## Crystals of space group P-62m: computed elastic constant C33, elastic constant C44, volume per atom and bulk modulus

The table lists elastic constant C33, elastic constant C44, volume per atom and bulk modulus for 10 crystals of space group P-62m, calculated at the PET-OMat-S level with UPET 0.3.1.

| crystal | C33 (GPa) | C44 (GPa) | volume per atom (Å³) | bulk modulus (GPa) |
|---|---|---|---|---|
| Li6Si2B | 199 | 6 | 13.1 | 49.8 |
| MgAgP | 122 | 12 | 17.7 | 79.3 |
| LiMgP | 147 | 34 | 15.9 | 59.3 |
| Lu3Sc5Se | 83 | 38 | 24.8 | 51.6 |
| MgCuP | 172 | 38 | 14.9 | 94.9 |
| Hf6Sn2B | 157 | 84 | 20.2 | 116.7 |
| Ti3W3SiGe2 | 235 | 95 | 15.6 | 189.9 |
| NiRu2 | 450 | 104 | 12.9 | 258.2 |
| Ti3Ni3SiGe2 | 217 | 107 | 13.7 | 158.0 |
| VNiSi | 227 | 135 | 12.3 | 186.7 |

Among these crystals, the largest volume per atom belongs to Lu3Sc5Se and the smallest volume per atom to VNiSi. The volume per atom tends to run against the elastic constant C33: a higher elastic constant C33 usually comes with a smaller volume per atom. The tendency does not hold for Ti3W3SiGe2 and Li6Si2B. With a higher elastic constant C33 (235 GPa against 199 GPa), Ti3W3SiGe2 still has a larger volume per atom (15.6 Å³ against 13.1 Å³). Averaged over the 3 crystals that contain nickel, the volume per atom is 13.0 Å³, compared with 17.5 Å³ for the rest.